## Crystals of space group Imm2 compared by mean nearest-neighbour distance and density of states near the Fermi level

For 10 crystals of space group Imm2, the mean nearest-neighbour distance and density of states near the Fermi level were calculated with WC using SIESTA, and the results are collected below.

| crystal | mean nearest-neighbour distance (Å) | DOS within 0.2 eV of the Fermi level (states/eV per atom) |
|---|---|---|
| HfTiW2Mo2 | 2.7826 | 0.49 |
| CoAg3 | 2.7310 | 1.04 |
| CoRu3 | 2.5697 | 1.10 |
| Al3Sb2As4P | 2.5185 | 0.35 |
| CoCu3 | 2.4370 | 0.81 |
| Si2Ge2SnC | 2.2426 | 0.22 |
| Hf2SiC | 2.2414 | 0.71 |
| NiSi2P3 | 2.2075 | 0.24 |
| Ga3As2N | 2.1478 | 0.04 |
| NaTi2O4 | 1.9438 | 0.17 |

A higher density of states near the Fermi level tends to come with a larger mean nearest-neighbour distance in this table. CoRu3 does not fit this tendency. Its density of states near the Fermi level is higher than that of HfTiW2Mo2 (1.10 states/eV per atom against 0.49 states/eV per atom), yet its mean nearest-neighbour distance is smaller (2.5697 Å against 2.7826 Å). Of all the crystals listed, HfTiW2Mo2 comes out with the largest mean nearest-neighbour distance (2.7826 Å), while NaTi2O4 has the smallest (1.9438 Å).